The table lists effective hole mass, minimum direct gap and effective electron mass for 19 crystals of three elements. All values were calculated with TASK in GPAW 26.7.0. The geometries used here come from a prior r2SCAN relaxation.

```
crystal          structure  hole mass (mₑ)  minimum direct gap (eV)  electron mass (mₑ)
Sc2BN3              P6_3mc           3.436                     3.16               0.349
TiSiO4              P2_1/c           1.756                     2.34               1.627
MgHgO2                R-3m           1.351                     3.41               0.562
SiGe3O8               Cmmm           1.296                     3.94               0.339
KIrS2                P-3m1           0.981                     2.08               0.550
MgGeN2                R-3m           0.632                     4.36               0.444
TaRuAs        half-Heusler           0.601                     1.77               0.322
Sc3C2I               P-3m1           0.438                     1.29               0.579
GeSnC2                  Cm           0.354                     2.55               0.183
Al2SbAs             Pmn2_1           0.337                     1.81               0.330
NaMnBi              P4/nmm           0.319                     1.62               1.318
Sc2TeS2               Immm           0.319                     1.94               0.838
SrAl2P2           P6_3/mmc           0.266                     2.34               0.408
SrAl2As2          P6_3/mmc           0.238                     2.11               0.322
TlBiSe2               R-3m           0.213                     1.05               0.179
CsPbBr3   cubic perovskite           0.210                     2.96               0.251
In4SbP3              P-43m           0.158                     0.94               0.086
Sr3SiO               Pm-3m           0.141                     0.66               0.126
SrAl2Bi2          P6_3/mmc           0.134                     0.49               0.064
```

Of all crystals listed, Sc2BN3 has the largest effective hole mass (3.436 mₑ) and SrAl2Bi2 the smallest (0.134 mₑ). A larger minimum direct gap tends to go with a larger effective hole mass. This is a tendency, not a strict rule.

CsPbBr3 and TaRuAs go against this tendency. CsPbBr3 has the larger minimum direct gap of the two (2.96 eV against 1.77 eV). Yet its effective hole mass is smaller: 0.210 mₑ against 0.601 mₑ. Splitting the table, the 3 crystals that contain scandium average 1.398 mₑ in effective hole mass. The others average 0.562 mₑ.